This table summarizes band gaps of 15 crystals that contain lanthanum, as computed at the LDA level with GPAW. Crystal structures were relaxed beforehand with PBE. The formula alone determines the mean atomic mass listed in the table.

```
crystal,band gap (eV),mean atomic mass (u)
LaYO3 (P3m1),3.90,55.2
SrLiLaHf3O9 (P3m1),3.40,60.9
KLaHf2O6 (Amm2),3.40,63.1
La2YAl3O9 (Cmmm),3.15,39.4
LaLuAl2O6 (P4/mmm),3.10,46.4
LaGa2BiO6 (P4/mmm),2.44,58.3
LaYGa2O6 (P-3m1),2.37,46.3
LaSc2BiO6 (P3m1),1.68,53.4
LaSc2BiO6 (P-3m1),1.39,53.4
LaNi2GeSn (I4mm),0.00,89.5
BaLaAl2Ge2 (Pmm2),0.00,79.2
LaCoNiGe2 (P4/nmm),0.00,80.4
La2CuAgSb4 (P-4m2),0.00,117.0
La2PN (P4/mmm),0.00,80.7
La2MnCoSi2 (P-4m2),0.00,74.6
```

The 9 crystals that contain oxygen have a mean band gap of 2.76 eV, the others 0.00 eV. Where the mean atomic mass is higher, the band gap is usually smaller. Compared with LaYGa2O6, SrLiLaHf3O9 has a higher mean atomic mass (60.9 u versus 46.3 u) and yet a larger band gap (3.40 eV versus 2.37 eV). KLaHf2O6 and LaSc2BiO6 (P3m1) also deviate from this trend. Although KLaHf2O6 has the higher mean atomic mass (63.1 u against 53.4 u for LaSc2BiO6 (P3m1)), its band gap is larger, at 3.40 eV compared with 1.68 eV.